**Crystals of space group Fmm2 compared by effective electron mass, band gap and mean nearest-neighbour distance**

This table holds effective electron mass, band gap and mean nearest-neighbour distance for 12 crystals of space group Fmm2. The values come from r2SCAN calculations in VASP. Mean atomic mass comes from the formula, not from the calculations.

```
crystal	electron mass (mₑ)	mean atomic mass (u)	band gap (eV)	mean nearest-neighbour distance (Å)
Si3CO8	0.63	18.69	6.007	1.5019
Si3GeO8	0.62	23.74	5.505	1.6130
HfSi3O8	0.67	32.56	5.431	1.6353
ZrSi3O8	0.74	25.29	5.409	1.6379
LuYCl3F3	0.82	53.40	4.997	2.3057
Rb3NaH4	0.54	35.43	3.074	2.5877
Ba3Ti2O7	1.02	51.64	2.570	2.1394
Sc4AlGaIn2N8	0.73	38.64	1.839	2.1842
Cs2Tl2Br3Cl3	0.28	102.06	0.863	2.9588
Al2GaIn5Sb2P6	0.10	70.45	0.733	2.4845
Tl4Se3S	0.24	135.81	0.455	2.8431
ZnAg2GeSe2S2	0.11	71.98	0.416	2.3684
```

The largest band gap belongs to Si3CO8, the smallest to ZnAg2GeSe2S2. The band gap tends to be smaller where the mean atomic mass is higher. Compare LuYCl3F3 and Sc4AlGaIn2N8: the mean atomic mass is 53.40 u against 38.64 u, the band gap 4.997 eV against 1.839 eV, so LuYCl3F3 combines a higher mean atomic mass with a band gap that is larger.